### Crystals of space group P6_3/mmc that contain oxygen: effective electron mass, volume per atom, minimum direct gap and density

The table lists the effective electron mass, volume per atom, minimum direct gap and density of 13 crystals of space group P6_3/mmc that contain oxygen. All values were calculated with PBEsol in Quantum ESPRESSO 7.5.

| crystal | electron mass (mₑ) | volume per atom (Å³) | minimum direct gap (eV) | density (g/cm³) |
|---|---|---|---|---|
| RbO | 1.26 | 20.436 | 2.275 | 4.12 |
| KNbO2 | 0.66 | 12.375 | 1.509 | 5.50 |
| Zn4AlInO7 | 0.22 | 11.490 | 1.255 | 5.73 |
| CsInO2 | 0.29 | 16.524 | 2.202 | 7.03 |
| SiO2 | 0.59 | 17.008 | 5.539 | 1.96 |
| GaInO3 | 0.19 | 11.547 | 1.775 | 6.69 |
| Zn2Al2O5 | 0.30 | 10.227 | 2.070 | 4.78 |
| NaInO2 | 0.24 | 15.187 | 0.893 | 4.64 |
| CsO | 0.89 | 24.238 | 2.259 | 5.10 |
| YAlO3 | 0.40 | 11.690 | 3.945 | 4.66 |
| TiO2 | 0.99 | 24.150 | 3.371 | 1.83 |
| Sc2SO2 | 0.78 | 13.219 | 2.660 | 3.87 |
| KO | 1.01 | 17.418 | 2.282 | 2.63 |

The density of CsInO2 is the highest in this set, at 7.03 g/cm³. At the other end, TiO2 has a density of 1.83 g/cm³. There is an inverse tendency between density and minimum direct gap. Crystals with a higher density mostly show a smaller minimum direct gap. Compare CsInO2 with NaInO2. The density is 7.03 g/cm³ for CsInO2 and 4.64 g/cm³ for NaInO2. The minimum direct gap, however, is 2.202 eV for CsInO2 and 0.893 eV for NaInO2, so that of CsInO2 is larger. YAlO3 and KO likewise depart from the tendency. Of the two, YAlO3 has the higher density (4.66 g/cm³ against 2.63 g/cm³). Its minimum direct gap (3.945 eV) is still larger than that of KO (2.282 eV).